## Crystals of space group P4/mmm: density and volume per atom

The density and volume per atom of 11 crystals of space group P4/mmm were calculated with rVV10, using the unnamed code, and are collected in the table. The mean atomic mass needs no calculation beyond the formula itself.

```
crystal    density (g/cm³)  volume per atom (Å³)  mean atomic mass (u)
Ca2TiRuO6            4.537                 11.90                  32.5
Sr2TiRuO6            5.636                 12.38                  42.0
Ba2TiRuO6            6.554                 13.16                  52.0
SrCdO2               6.179                 15.59                  58.0
Al4RhRu3             7.777                 13.72                  64.3
TiRuPb2O6            8.632                 12.68                  65.9
Ti2ZnPd              6.973                 15.93                  66.9
ZnFe2Pd              8.580                 13.72                  70.9
CdSnSeS              5.726                 24.80                  85.5
Cd4Se3S              6.393                 23.33                  89.8
MnIr                15.266                 13.44                 123.6
```

Where the mean atomic mass is higher, the volume per atom is mostly larger too. The tendency does not hold for MnIr and Ti2ZnPd. Although MnIr has the higher mean atomic mass of the two (123.6 u, 66.9 u), its volume per atom of 13.44 Å³ is smaller than the 15.93 Å³ of Ti2ZnPd. Likewise, TiRuPb2O6 and SrCdO2 do not follow the pattern. TiRuPb2O6 has the higher mean atomic mass, 65.9 u against 58.0 u. Its volume per atom, however, is smaller than the one obtained for SrCdO2: 12.68 Å³ compared with 15.59 Å³.